Calculations with VASP at the LAK level supply the band gap and effective electron mass of the 6 crystals that contain zirconium assembled in the table. The geometries entering these calculations stem from an earlier relaxation with r2SCAN.

| crystal | structure | band gap (eV) | electron mass (mₑ) |
|---|---|---|---|
| ZrHfPb2O6 | P4mm | 2.8 | 0.3 |
| ZrHfSi2O8 | P2 | 4.4 | 1.6 |
| Zr2GeO6 | P-3m1 | 2.9 | 1.4 |
| Sr2ZrSnO6 | P4/mbm | 4.0 | 0.4 |
| Zr2HfTiO8 | C222 | 3.5 | 1.0 |
| ZrHf3O8 | R-3m | 4.2 | 1.4 |

At one end of the range of band gaps stands ZrHfSi2O8 with 4.4 eV, at the other ZrHfPb2O6 with 2.8 eV. Taken together, the entries show the effective electron mass growing with the band gap in most cases, so that a larger band gap mostly goes with a larger effective electron mass. One pair that goes against it is Sr2ZrSnO6 and Zr2GeO6. Although Sr2ZrSnO6 has the larger band gap, 4.0 eV compared with 2.9 eV, its effective electron mass of 0.4 mₑ is smaller than the 1.4 mₑ of Zr2GeO6.